## Formation energy, mean nearest-neighbour distance and density of crystals that contain molybdenum

We start from a table of 16 crystals that contain molybdenum. The columns give the formation energy, mean nearest-neighbour distance and density, which were obtained from PBEsol calculations run in the unnamed code. Unlike the other columns, the mean atomic mass was not calculated with the method above but worked out from the formula.

```
crystal     structure  formation energy (eV/atom)  mean atomic mass (u)  mean nearest-neighbour distance (Å)  density (g/cm³)
Cr3MoO12         Pmm2                       -1.61                  27.7                                1.684              3.4
Ti2NbMoN4        Cmmm                       -1.32                  42.6                                2.133              7.2
TaMoN2           Pmma                       -0.82                  76.2                                2.170             12.5
HfMoAs2          Imm2                       -0.67                 106.1                                2.574             10.2
HfMoSi           Fmmm                       -0.54                 100.8                                2.600             10.5
WMo2N3           C2/m                       -0.53                  69.6                                2.155             11.8
Mo3P            I-42m                       -0.42                  79.7                                2.452              9.3
CrWMoTeS12         P4                       -0.19                  52.8                                2.158              3.4
NbPt2Mo5        P-4m2                       -0.18                 120.4                                2.562             12.9
WMoC         P2_12_12                       -0.16                  97.3                                2.090             13.2
TiTa4Mo5       P4/mmm                       -0.16                 125.1                                2.753             12.9
ZrHf3Mo8          R3m                       -0.15                 116.2                                2.802             11.0
WMoGe4         P4/mmm                       -0.14                  95.1                                2.672             10.6
TaNbCo8Mo2       P3m1                       -0.13                  78.1                                2.434             10.9
TiMo7          P4/mmm                       -0.10                  89.9                                2.706              9.8
W4Mo             Fmmm                       -0.01                 166.3                                2.724             17.7
```

The mean nearest-neighbour distance ranges from 1.684 Å for Cr3MoO12 up to 2.802 Å for ZrHf3Mo8. Comparing the columns, crystals with a higher mean atomic mass mostly have a larger mean nearest-neighbour distance as well. A departure from this is found for NbPt2Mo5 and TiMo7. Although the mean atomic mass of NbPt2Mo5 is higher (120.4 u versus 89.9 u), its mean nearest-neighbour distance is smaller (2.562 Å versus 2.706 Å).